We calculated the change in volume per atom, maximum gap near the Fermi level and distance to the site's neighbours of 8 point defects in crystals that contain oxygen with PBE in VASP 6.6.1. The table gives the values.

<table>
<tr><th>crystal</th><th>crystal structure</th><th>defect</th><th>change in volume (%)</th><th>max. gap near the Fermi level (eV)</th><th>mean distance to neighbours (Å)</th></tr>
<tr><td>SiO2</td><td>C2</td><td>6.25% N</td><td>0.7</td><td>4.000</td><td>1.702</td></tr>
<tr><td>MgZnO2</td><td>P-4m2</td><td>Ga-doped, cell of 32 atoms</td><td>0.8</td><td>1.745</td><td>1.914</td></tr>
<tr><td>MgZn3O4</td><td>P-4m2</td><td>Ga-doped, cell of 32 atoms</td><td>0.6</td><td>1.084</td><td>1.915</td></tr>
<tr><td>ZnGeO3</td><td>R-3</td><td>Al-doped, cell of 40 atoms</td><td>-0.7</td><td>2.218</td><td>1.934</td></tr>
<tr><td>GeSnO4</td><td>I4_1md</td><td>16.7% Sb</td><td>1.1</td><td>0.379</td><td>2.040</td></tr>
<tr><td>ZrGeO4</td><td>Pmn2_1</td><td>Bi-doped, cell of 24 atoms</td><td>2.7</td><td>1.124</td><td>2.218</td></tr>
<tr><td>MgO</td><td>rock salt</td><td>Cl-doped, cell of 54 atoms</td><td>4.6</td><td>4.152</td><td>2.371</td></tr>
<tr><td>Li8S3O</td><td>Pm-3m</td><td>As-doped, cell of 48 atoms</td><td>5.0</td><td>2.230</td><td>2.562</td></tr>
</table>

Across the table, the distance to the site's neighbours was generally larger for crystals whose change in volume per atom was larger. Against this tendency, SiO2 with 6.25% N had a larger change in volume per atom than Al-doped ZnGeO3 (0.7 % against -0.7 %) but a distance to the site's neighbours that was smaller (1.702 Å against 1.934 Å).